**Computed band gaps of crystals of two elements**

The following table covers 12 crystals of two elements and gives their band gaps as calculated with G0W0@PBE in ABINIT. A prior r2SCAN+rVV10 relaxation fixes the structures used here. The mean atomic mass does not come from the calculations. It follows directly from the formula.

```
crystal    structure  mean atomic mass (u)  band gap (eV)
GeSe            Pnma                 75.80           1.30
MoSe2       P6_3/mmc                 84.63           1.20
PbS        rock salt                119.63           0.70
CO2             Pa-3                 14.67          10.50
CO2             Cmce                 14.67          10.38
BN         NiAs type                 12.41           2.01
MoTe2       P6_3/mmc                117.05           1.09
BN             P-6m2                 12.41           5.79
GeS             Pnma                 52.34           1.65
CO2             Pbcn                 14.67          10.32
BN       zinc blende                 12.41           6.03
PbS         P6_3/mmc                119.63           1.95
```

- CO2 (Pa-3) has the largest band gap in the table, at 10.50 eV, and PbS (rock salt) the smallest, at 0.70 eV.
- Crystals with a larger band gap mostly have a lower mean atomic mass.
- Compare CO2 (Pa-3) and BN (NiAs type). The band gap of CO2 (Pa-3) is larger, 10.50 eV against 2.01 eV, yet its mean atomic mass of 14.67 u is higher than the 12.41 u of BN (NiAs type).